The maximum shift of a host atom and maximum gap near the Fermi level of 12 point defects in crystals that contain silicon are collected here. Each value is the result of a calculation with GFN1-xTB in tblite 0.8.0.

| crystal | crystal structure | defect | max. shift of a host atom (Å) | max. gap near the Fermi level (eV) |
|---|---|---|---|---|
| Si5Ge3 | C2/c | Ge-on-Si antisite (site 3 of 3), cell of 32 atoms | 0.043 | 0.3 |
| SiGe4 | C2/m | Si-on-Ge antisite (site 3 of 4), cell of 30 atoms | 0.035 | 0.3 |
| Si5SnC6 | Cm | C vacancy (site 5 of 6), cell of 23 atoms | 0.327 | 0.4 |
| Si4SnC5 | R3m | Cu interstitial, cell of 31 atoms | 0.155 | 1.1 |
| Si3SnC4 | P-43m | Sn-on-Si antisite, cell of 64 atoms | 0.204 | 2.0 |
| Si7Ge5 | P3m1 | Ge-on-Si antisite (site 4 of 7), cell of 48 atoms | 0.055 | 0.3 |
| HfSi2N4 | R3m | Si-on-Hf antisite (4-fold site), cell of 28 atoms | 0.192 | 1.4 |
| SiGe2 | P3m1 | Si-on-Ge antisite (site 3 of 8), cell of 36 atoms | 0.032 | 0.3 |
| SiGe | zinc blende | Si vacancy, cell of 31 atoms | 0.099 | 0.3 |
| Si4Ge | R-3m | Si-on-Ge antisite, cell of 30 atoms | 0.049 | 0.5 |
| Si3Ge2 | R3m | Si-on-Ge antisite (next to 4 Ge), cell of 40 atoms | 0.037 | 0.4 |
| Si3Ge2C5 | R3m | C vacancy (site 2 of 5), cell of 39 atoms | 0.399 | 0.8 |

Among these crystals, the C vacancy in Si3Ge2C5 has the largest maximum shift of a host atom (0.399 Å) and the Si-on-Ge antisite in SiGe2 the smallest maximum shift of a host atom (0.032 Å). Where the maximum shift of a host atom is larger, the maximum gap near the Fermi level is mostly larger too. Not every crystal fits. The Si vacancy in SiGe has the larger maximum shift of a host atom (0.099 Å, against 0.037 Å for the Si-on-Ge antisite in Si3Ge2) but the smaller maximum gap near the Fermi level (0.3 eV, against 0.4 eV). The mean maximum shift of a host atom is 0.271 Å for the 4 crystals that contain carbon and 0.068 Å for all others.